A table of surface energy and mean nearest-neighbour distance for films with (001) faces

Here we look at 10 films with (001) faces. For each one, the table gives the surface energy and mean nearest-neighbour distance, calculated with EAM using LAMMPS 22 Jul 2025.

| crystal | crystal structure | film | surface energy (J/m²) | mean nearest-neighbour distance (Å) |
|---|---|---|---|---|
| FeCo(001) | Imma | 11.9 Å | 1.8 | 2.4366 |
| Fe(001) | bcc | 9.8 Å | 1.8 | 2.4731 |
| Cu(001) | fcc | 21.7 Å | 1.3 | 2.5497 |
| W2Mo5(001) | C2/m | 10.3 Å | 2.8 | 2.6674 |
| Al3Ag(001) | C2/m | 4.8 Å | 1.1 | 2.6786 |
| W(001) | bcc | 11.1 Å | 2.7 | 2.7017 |
| WMo2(001) | Cmcm | 6.7 Å | 2.3 | 2.7126 |
| Pd(001) | fcc | 13.8 Å | 1.4 | 2.7158 |
| Nb(001) | bcc | 11.6 Å | 2.4 | 2.7889 |
| Au(001) | fcc | 22.4 Å | 0.9 | 2.8524 |

Sorting the crystals by mean nearest-neighbour distance does not bring any order into the surface energy. In this table, the two properties are not clearly related. Of all the crystals in the table, Au(001) has the largest mean nearest-neighbour distance, at 2.8524 Å, and FeCo(001) has the smallest mean nearest-neighbour distance, at 2.4366 Å.